# Crystals that contain lead: calculated formation energy and minimum optical phonon frequency

For 15 crystals that contain lead, the table reports formation energy and minimum optical phonon frequency. All entries come from PBEsol calculations run in VASP.

| crystal | formation energy (eV/atom) | min. optical phonon at Γ (cm⁻¹) |
|---|---|---|
| Ba2TiPbO6 (P4/mmm) | -2.48 | -313.4 |
| V3Pb (P6_3/mmc) | 0.20 | -184.3 |
| Pb3SeO2 (I4/mmm) | -0.63 | -181.0 |
| ZnPbS2 (Pmmn) | -0.49 | -143.8 |
| SrTi2PbO6 (P4/mmm) | -2.84 | -122.5 |
| Pb4As2O (I4/mmm) | -0.18 | -113.8 |
| ZrPb2O4 (I4/mmm) | -2.06 | -108.1 |
| BaZr2PbO6 (P4mm) | -2.98 | -83.8 |
| Ba2HfPbO6 (I4/m) | -2.67 | 21.2 |
| YPbBi2 (P4/mmm) | -0.40 | 51.0 |
| SiPbC2 (P6_3mc) | 0.82 | 53.4 |
| CaPbTe2 (R-3m) | -0.99 | 60.8 |
| InPb2 (I4/mmm) | 0.02 | 66.4 |
| CdCu2Pb (Heusler) | 0.25 | 66.7 |
| Si2GePbO8 (C2/m) | -1.95 | 103.4 |

Here, minimum optical phonon frequency and formation energy show no consistent connection. Phonon frequencies below zero in the table are imaginary frequencies. Their presence means the structure cannot be stable as it stands. Calculations of this kind do not show whether all of these crystals can be made. Some exist only on paper.